# Computed defect formation energy and maximum shift of a host atom of point defects in crystals that contain germanium

The calculations covered 9 point defects in crystals that contain germanium. They were done in the unnamed code with PBE. The table records the defect formation energy and maximum shift of a host atom for each.

| crystal | crystal structure | defect | defect formation energy (eV) | max. shift of a host atom (Å) |
|---|---|---|---|---|
| SiGeO4 | P2_1/c | Ge vacancy, cell of 35 atoms | 10.5 | 0.170 |
| GeSn | Pmma | Sn-on-Ge antisite, cell of 32 atoms | -0.2 | 0.139 |
| Si2GeN4 | Imma | N vacancy (next to 2 Ge and 2 Si), cell of 27 atoms | 3.6 | 0.150 |
| CoPtSiGe | Pm | Co interstitial, cell of 33 atoms | 1.0 | 0.316 |
| Ti2Si3Ge | C2 | Si-on-Ti antisite (next to 3 Ge and 7 Si), cell of 36 atoms | 4.2 | 0.113 |
| Cr2SiGeSe6 | – | Ge-on-Cr antisite, sheet, cell of 30 atoms | 1.0 | 0.140 |
| SiGe | wurtzite | Si vacancy, cell of 35 atoms | 2.4 | 0.262 |
| SiGe6Sn5 | P31m | Ge vacancy (site 1 of 3), cell of 35 atoms | 1.6 | 0.394 |
| SiGe5Sn6 | Cm | H interstitial, cell of 25 atoms | 1.0 | 0.556 |

Maximum shift of a host atom and defect formation energy showed no clear relation in this table. The mean defect formation energy was 0.8 eV for the 3 crystals that contain tin. It was 3.8 eV for all other crystals. The highest defect formation energy belonged to the Ge vacancy in SiGeO4. It came to 10.5 eV. The lowest belonged to the Sn-on-Ge antisite in GeSn, at -0.2 eV.